Sheets that contain phosphorus: electron affinity, ionisation energy and band gap

The table lists the electron affinity, ionisation energy and band gap of 6 sheets that contain phosphorus, all calculated with r2SCAN+D3(BJ) in VASP. All calculations start from structures previously relaxed with PBE+D3(BJ).

| crystal | form | electron affinity (eV) | ionisation energy (eV) | band gap (eV) |
|---|---|---|---|---|
| ZnPS3 | 3 layers | 3.64 | 6.286 | 2.642 |
| SiP2 | 3 layers | 4.22 | 5.302 | 1.079 |
| AsP | single layer | 3.93 | 4.755 | 0.828 |
| AlB3P2N2 | single layer | 3.52 | 5.469 | 1.949 |
| Ge2AsP | single layer | 3.79 | 5.650 | 1.860 |
| P2Se3 | 3 layers | 3.69 | 5.476 | 1.790 |

Where the band gap is larger, the ionisation energy is usually higher too. With a band gap of 1.949 eV, AlB3P2N2 exceeds Ge2AsP (1.860 eV) in this respect, yet the ionisation energy of AlB3P2N2, 5.469 eV, is lower than that of Ge2AsP, 5.650 eV. Of all entries, ZnPS3 shows the highest ionisation energy and AsP the lowest, with 6.286 eV and 4.755 eV respectively.